Below are 8 crystals that contain calcium. For each, the table gives elastic constant C44, elastic constant C13 and bulk modulus as calculated with PET-MAD-S 1.6 in UPET 0.3.1.

| crystal | C44 (GPa) | C13 (GPa) | bulk modulus (GPa) |
|---|---|---|---|
| NaCaLaCl6 (P312) | 17.6 | 21 | 26.65 |
| SrCaCd4Sb4 (P-3m1) | 16.7 | 23 | 41.23 |
| CaHgBr3 (R3c) | 9.6 | 24 | 27.76 |
| CaZnCdSb2 (P3m1) | 15.0 | 26 | 44.38 |
| CaCd2As2 (P-3m1) | 25.8 | 28 | 52.19 |
| CaCd3Si (P4/nmm) | 15.3 | 36 | 52.63 |
| Ca2Si3B (R32) | 36.0 | 37 | 76.43 |
| BaCaW2O8 (I-4) | 27.5 | 51 | 74.44 |

Bulk modulus ranges from 26.65 GPa for NaCaLaCl6 to 76.43 GPa for Ca2Si3B. Bulk modulus and elastic constant C13 tend to rise together. Where the bulk modulus is higher, the elastic constant C13 is mostly higher. Compare SrCaCd4Sb4 with CaHgBr3. SrCaCd4Sb4 has the higher bulk modulus (41.23 GPa against 27.76 GPa), but its elastic constant C13 is lower (23 GPa against 24 GPa).